Net spin moment per atom and density of states near the Fermi level for a set of films that contain nickel

I calculated the net spin moment per atom and density of states near the Fermi level of 10 films that contain nickel with PBE in FLEUR, and the results are in the table below. The relaxation of the structures was done separately, with PBEsol, before these calculations.

```
crystal          crystal structure                     film  net moment per atom (μB)  DOS within 0.2 eV of the Fermi level (states/eV per atom)
Mn3Ni3Sn2(0001)                  –   8 Å, Ni at the surface                     1.185                                                        0.8
NiPt2(0001)                      –  13 Å, Pt at the surface                     0.518                                                        1.4
FeNiPt2(110)                  Pmmm                    8.6 Å                     1.088                                                        1.1
MnNi2Sb(110)               Heusler                    4.2 Å                     1.192                                                        0.8
FeNi(110)                        –   9 Å, Fe at the surface                     1.690                                                        0.9
Mg3Ni2O5(110)                    –   7 Å, Ni at the surface                     0.400                                                        0.4
Ni6CuPt(111)                     –   8 Å, Pt at the surface                     0.454                                                        1.5
NiPt(11-20)                   R-3m                    8.0 Å                     0.559                                                        1.6
Fe3Ni5Cu2(110)                   –   9 Å, Cu at the surface                     1.112                                                        0.8
Mn2Fe3Ni5(110)                   –   9 Å, Mn at the surface                     1.857                                                        0.9
```

The net spin moment per atom ranges from 0.400 μB for Mg3Ni2O5(110) to 1.857 μB for Mn2Fe3Ni5(110). The net spin moment per atom does not follow the density of states near the Fermi level in any obvious pattern here. Taking the 4 crystals that contain iron on their own, their net spin moment per atom averages 1.437 μB, against 0.718 μB for the rest.